Table of change in volume per atom, maximum gap near the Fermi level, substitution energy and distance to the site's neighbours for bromine-doped crystals

I have now computed change in volume per atom, maximum gap near the Fermi level, substitution energy and distance to the site's neighbours for 9 bromine-doped crystals with LDA, running CP2K 2026.2, and the results are collected in the following table.

\begin{tabular}{lrrrrrr}
\hline
crystal & crystal structure & defect & change in volume (\%) & max. gap near the Fermi level (eV) & substitution energy (eV) & mean distance to neighbours (Å) \\
\hline
TiSnS4 & P-3m1 & Br-doped, −1.2\% biaxial strain in the (0001) plane, cell of 24 atoms & 1.5 & 0.3 & -0.6 & 2.656 \\
Cu3TeS3Cl & R3m & Br-doped, cell of 32 atoms & 0.7 & 0.6 & 0.3 & 2.545 \\
ZnS & P6\_3mc & Br-doped, cell of 32 atoms & 2.6 & 1.9 & 2.0 & 2.598 \\
CdZnS2 & P3m1 & Br-doped, cell of 36 atoms & 2.9 & 1.1 & 1.2 & 2.720 \\
Sb2TeSeS & R3m & Br-doped, −1.5\% biaxial strain in the (0001) plane, cell of 35 atoms & 1.0 & 0.4 & 0.3 & 3.052 \\
ZrSeS & C2/m & Br-doped, cell of 36 atoms & 0.8 & 0.4 & -0.2 & 2.781 \\
ZrSnSe3S & P3m1 & Br-doped, cell of 24 atoms & 0.9 & 0.2 & -0.2 & 2.790 \\
PbSb2Te4 & R-3m & Br-doped, cell of 28 atoms & 0.2 & 0.2 & -0.4 & 3.042 \\
BiSbTe2Se & R3m & Br-doped, cell of 30 atoms & 0.1 & 0.2 & -0.5 & 3.068 \\
\hline
\end{tabular}

Among these results, Br-doped BiSbTe2Se has the smallest change in volume per atom (0.1 %) and Br-doped CdZnS2 the largest change in volume per atom (2.9 %). Broadly, a crystal with a larger maximum gap near the Fermi level also has a larger change in volume per atom in these results. The trend fails for Br-doped Cu3TeS3Cl and Br-doped TiSnS4. Br-doped Cu3TeS3Cl leads in maximum gap near the Fermi level, 0.6 eV to 0.3 eV, and yet its change in volume per atom of 0.7 % is smaller than the 1.5 % of Br-doped TiSnS4. Each defect here is neutral, and its energy assumes that atoms are exchanged with the pure elements.